## Computed electron affinity, minimum direct gap and ionisation energy of films with (010) faces

This log entry collects the electron affinity, minimum direct gap and ionisation energy of 11 films with (010) faces, calculated at the PBE level in VASP 6.6.1. No relaxation was part of these runs. The structures had already been relaxed with r2SCAN.

| crystal | crystal structure | film | electron affinity (eV) | minimum direct gap (eV) | ionisation energy (eV) |
|---|---|---|---|---|---|
| Sc4AlGaN6(010) | C2/m | 9.2 Å | 2.39 | 1.08 | 3.466 |
| Si5Sn(010) | Imm2 | 17.8 Å, H-capped | 3.73 | 0.53 | 4.259 |
| Al2GaAs3(010) | Imm2 | 12.1 Å | 4.08 | 1.57 | 5.143 |
| AlGa3As2P2(010) | Cm | 9.8 Å | 4.30 | 1.25 | 5.204 |
| AlGaAsP(010) | Cm | 17.7 Å | 4.24 | 1.48 | 5.278 |
| Ta2O5(010) | Pmmn | 13.0 Å | 4.51 | 2.08 | 5.571 |
| Nb2O5(010) | Pmmn | 12.9 Å | 4.42 | 2.27 | 5.791 |
| ZrHfO4(010) | Pmmn | 7.1 Å | 2.29 | 3.61 | 5.837 |
| Li3Al2GaO6(010) | C2/m | 12.8 Å | 2.44 | 3.52 | 5.956 |
| NaNO2(010) | Imm2 | 8.1 Å | 4.44 | 1.83 | 6.228 |
| NbVO5(010) | Cm | 9.2 Å | 4.99 | 1.83 | 6.678 |

On the whole, minimum direct gap and ionisation energy rise together. Where the minimum direct gap is larger, the ionisation energy is mostly higher too. Not every pair follows the tendency. The minimum direct gap of ZrHfO4(010) is larger than that of NbVO5(010) (3.61 eV versus 1.83 eV), while its ionisation energy of 5.837 eV is lower than the 6.678 eV of NbVO5(010). One more exception: Nb2O5(010) has a larger minimum direct gap than NaNO2(010) (2.27 eV against 1.83 eV), and yet its ionisation energy of 5.791 eV is lower than NaNO2(010)'s 6.228 eV.